**Calculated electron affinity, ionisation energy and maximum atomic spin moment of films that contain chromium**

This table holds 6 films that contain chromium. For each one it gives the electron affinity, ionisation energy and maximum atomic spin moment, as calculated with PBEsol in GPAW 26.7.0.

| crystal | crystal structure | film | electron affinity (eV) | ionisation energy (eV) | max. spin moment of an atom (μB) |
|---|---|---|---|---|---|
| CrF3(10-10) | R-3c | 5.7 Å | 5.752 | 6.3 | 2.746 |
| TaCrO4(110) | I4_1md | 7.0 Å | 5.298 | 6.0 | 2.622 |
| CrAgTeSe(11-20) | R3m | 4.3 Å | 5.190 | 5.3 | 2.938 |
| CrPtTe4(10-10) | P-3m1 | 3.4 Å | 4.380 | 4.9 | 3.305 |
| CrAgS2(11-20) | R3m | 6.9 Å | 4.722 | 4.8 | 2.737 |
| LiCrPBr(11-20) | P3m1 | 7.0 Å | 4.439 | 4.6 | 3.175 |

Crystals with a larger maximum atomic spin moment mostly have a smaller electron affinity. There are exceptions. TaCrO4(110) and CrF3(10-10) are a counterexample. With 2.746 μB against 2.622 μB, CrF3(10-10) has the larger maximum atomic spin moment. But its electron affinity is larger: 5.752 eV, against 5.298 eV for TaCrO4(110). The maximum atomic spin moment is largest for CrPtTe4(10-10) (3.305 μB) and smallest for TaCrO4(110) (2.622 μB).